# Outward shift of the neighbours, maximum shift of a host atom and maximum gap near the Fermi level in a set of point defects in crystals that contain aluminium

The table below lists the outward shift of the neighbours, maximum shift of a host atom and maximum gap near the Fermi level of 6 point defects in crystals that contain aluminium, calculated with PBEsol in Quantum ESPRESSO.

```
crystal     crystal structure                                                       defect  mean outward shift of neighbours (Å)  max. shift of a host atom (Å)  max. gap near the Fermi level (eV)
InAlSb2                  P3m1  Al-on-Sb antisite (next to 1 Al and 3 In), cell of 36 atoms                                  -0.1                          0.220                                 0.2
SrAl2B2O7                 R32                                 Al vacancy, cell of 35 atoms                                   0.2                          0.898                                 4.1
Sc3Al2N5                 C2/m            Al-on-Sc antisite (site 1 of 2), cell of 30 atoms                                  -0.1                          0.088                                 0.6
ScAlN2                   P3m1                          Sc-on-Al antisite, cell of 36 atoms                                   0.1                          0.174                                 3.3
Al4Ga2As5P               P3m1            As-on-Ga antisite (site 1 of 2), cell of 36 atoms                                   0.1                          0.206                                 0.3
Al3InAs3P                Amm2                          As-on-In antisite, cell of 32 atoms                                   0.0                          0.014                                 0.3
```

The crystals the Al vacancy in SrAl2B2O7 and the Al-on-Sb antisite in InAlSb2 mark the two ends of the range in maximum gap near the Fermi level, with 4.1 eV and 0.2 eV, respectively. The data suggest that maximum gap near the Fermi level and outward shift of the neighbours are linked, in the sense that a larger outward shift of the neighbours is mostly found together with a larger maximum gap near the Fermi level. Against this tendency, the Al-on-Sc antisite in Sc3Al2N5 has a larger maximum gap near the Fermi level than the As-on-Ga antisite in Al4Ga2As5P (0.6 eV and 0.3 eV) but a smaller outward shift of the neighbours (-0.1 Å and 0.1 Å).